**Crystals of space group I-4 that contain nitrogen: computed volume per atom, elastic constant C11, elastic constant C33 and elastic constant C12**

The following table holds the volume per atom, elastic constant C11, elastic constant C33 and elastic constant C12 of 8 crystals of space group I-4 that contain nitrogen. All values come from calculations with PET-OMat-S in UPET.

| crystal | volume per atom (Å³) | C11 (GPa) | C33 (GPa) | C12 (GPa) |
|---|---|---|---|---|
| Al2GaBN4 | 9.6 | 348.9 | 331.99 | 149 |
| ZnBeGe2N4 | 10.5 | 271.0 | 276.47 | 116 |
| HfSi5N8 | 10.7 | 267.7 | 271.95 | 250 |
| ZnSi2GeN4 | 11.5 | 250.6 | 196.22 | 109 |
| Mg2SiSnN4 | 12.5 | 216.0 | 178.83 | 90 |
| Zr5SiN8 | 13.7 | 147.7 | 190.44 | 132 |
| HfC5N8 | 9.1 | 136.2 | 421.80 | 164 |
| HfSn5N8 | 15.6 | 120.4 | 131.20 | 88 |

The largest value of the volume per atom belongs to HfSn5N8 (15.6 Å³) and the smallest to HfC5N8 (9.1 Å³). Crystals with a higher elastic constant C33 mostly have a smaller volume per atom. Zr5SiN8 departs from this tendency. Its elastic constant C33 is higher than that of Mg2SiSnN4 (190.44 GPa against 178.83 GPa), but its volume per atom is larger (13.7 Å³ against 12.5 Å³).